## Computed longitudinal speed of sound, mean nearest-neighbour distance and Young's modulus for crystals of space group Imm2

Calculations with LDA in CP2K were carried out for 13 crystals of space group Imm2. The resulting longitudinal speed of sound, mean nearest-neighbour distance and Young's modulus are summarized in the table.

| crystal | longitudinal speed of sound (km/s) | mean nearest-neighbour distance (Å) | Young's modulus (GPa) |
|---|---|---|---|
| AlIn4AsP4 | 5.028 | 2.4909 | 90.09 |
| Si2Ge3Pb | 4.823 | 2.4105 | 117.89 |
| In3As2P | 4.342 | 2.5615 | 77.16 |
| Cd2HgTe2S | 3.293 | 2.6703 | 40.56 |
| ZnCd4Se2S3 | 4.143 | 2.4526 | 54.61 |
| Al3P2N | 8.488 | 2.0484 | 157.83 |
| SiGe | 6.436 | 2.3647 | 148.78 |
| In3AsP2 | 4.606 | 2.5422 | 82.89 |
| Al2InAs3 | 5.111 | 2.4597 | 95.03 |
| Si3Ge5Sn2 | 5.322 | 2.4163 | 123.86 |
| Ga3As2P | 5.344 | 2.3725 | 122.38 |
| Si3GeSn2 | 5.335 | 2.4481 | 110.02 |
| ZnCd2S3 | 4.605 | 2.3717 | 62.56 |

In most cases, the Young's modulus is lower where the mean nearest-neighbour distance is larger. One deviation is seen for Al2InAs3 compared with ZnCd2S3: the mean nearest-neighbour distance is larger for Al2InAs3 (2.4597 Å) than for ZnCd2S3 (2.3717 Å), whereas the Young's modulus of Al2InAs3 (95.03 GPa) is higher than that of ZnCd2S3 (62.56 GPa). In3AsP2 and ZnCd4Se2S3 likewise run counter to the trend, since for In3AsP2 a larger mean nearest-neighbour distance (2.5422 Å versus 2.4526 Å) is accompanied by a higher Young's modulus (82.89 GPa versus 54.61 GPa).